Elastic constant C13, elastic constant C44 and maximum zone-centre phonon frequency without LO shift of crystals of four elements

The table holds calculated elastic constant C13, elastic constant C44 and maximum zone-centre phonon frequency without LO shift for 10 crystals of four elements. The method was PET-MAD-S 1.6, and the program was UPET.

```
crystal               C13 (GPa)  C44 (GPa)  max. phonon at Γ, no LO shift (cm⁻¹)
LaScAlN3 (P3m1)            84.0         95                                   636
AlGa2InSb4 (P3m1)          22.8         21                                   316
CuAgAuSn (P3m1)            94.1          4                                   191
LaSc2S4Cl (P4/mmm)         34.9          9                                   334
Y2ScInN4 (I-4m2)          109.2        114                                   465
Cs2LiInI6 (P4/mmm)          5.0          6                                   189
Sc2AlGa3N6 (P3m1)          97.4        116                                   742
Zn5TeSe2S2 (R3m)           35.4         26                                   326
Cs4TiSnCl12 (P4/mmm)        8.7          8                                   333
AlGa4InN6 (P3m1)           94.3         80                                   773
```

The maximum zone-centre phonon frequency without LO shift ranges from 189 cm⁻¹ for Cs2LiInI6 to 773 cm⁻¹ for AlGa4InN6. Crystals with a higher elastic constant C44 mostly have a higher maximum zone-centre phonon frequency without LO shift as well. The trend has exceptions. One is AlGa2InSb4. Its elastic constant C44 is 21 GPa, above the 8 GPa of Cs4TiSnCl12. But its maximum zone-centre phonon frequency without LO shift, 316 cm⁻¹, is lower than the 333 cm⁻¹ of Cs4TiSnCl12.